## Calculated effective electron mass and band gap of crystals that contain phosphorus

Calculations with WC, performed in FLEUR, provide the effective electron mass and band gap of the 6 crystals that contain phosphorus shown below. For the relaxation of the structures, which was done first, PBEsol was used. Calculations with WC generally underestimate band gaps compared with measurement.

| crystal | structure | electron mass (mₑ) | band gap (eV) |
|---|---|---|---|
| OsP2 | Pnnm | 0.753 | 0.781 |
| FeP2 | Pnnm | 1.181 | 0.426 |
| Ga2BP3 | P3m1 | 0.381 | 0.744 |
| Ga2InP3 | P3m1 | 0.085 | 0.902 |
| Al3AsP2 | P3m1 | 0.317 | 1.224 |
| Al5As3P2 | R3m | 0.320 | 1.196 |

There is a general tendency for the band gap to be smaller when the effective electron mass is larger. Against this tendency, the band gap of OsP2 is larger than that of Ga2BP3, 0.781 eV as opposed to 0.744 eV, even though OsP2 has the larger effective electron mass of the two (0.753 mₑ as opposed to 0.381 mₑ). Of the crystals listed, Al3AsP2 has the largest band gap, at 1.224 eV, and FeP2 has the smallest, at 0.426 eV.